Calculations with PBEsol in GPAW 26.7.0 supplied the elastic constant C33, Poisson's ratio, longitudinal speed of sound and shear modulus for the 11 crystals of space group I4/mmm listed here.

| crystal | C33 (GPa) | Poisson's ratio | longitudinal speed of sound (km/s) | shear modulus (GPa) |
|---|---|---|---|---|
| PdBi2 | 80.02 | 0.36 | 2.807 | 20.42 |
| Li2PtH4 | 69.45 | 0.30 | 3.255 | 16.39 |
| Si | 186.60 | 0.28 | 8.132 | 44.56 |
| Ge | 127.61 | 0.27 | 4.591 | 33.28 |
| Ca4Bi2O | 86.39 | 0.24 | 4.091 | 31.47 |
| NbP2 | 468.68 | 0.23 | 7.460 | 118.88 |
| Li3BrCl2 | 62.11 | 0.23 | 4.825 | 21.99 |
| Ti3VC4 | 596.79 | 0.21 | 10.281 | 202.39 |
| Ca2PbN2 | 184.64 | 0.20 | 5.199 | 61.53 |
| Ge3Te2Se | 179.01 | 0.19 | 4.373 | 45.66 |
| TaSi2 | 432.46 | 0.19 | 6.551 | 147.81 |

A higher longitudinal speed of sound usually goes along with a higher elastic constant C33, although the pattern is not strict. One departure from the rule concerns Li3BrCl2 and Ca4Bi2O. Although Li3BrCl2 has the higher longitudinal speed of sound (4.825 km/s, compared with 4.091 km/s), its elastic constant C33 of 62.11 GPa is lower than the 86.39 GPa of Ca4Bi2O. Of all the entries, Ti3VC4 shows the highest longitudinal speed of sound and PdBi2 the lowest: 10.281 km/s against 2.807 km/s.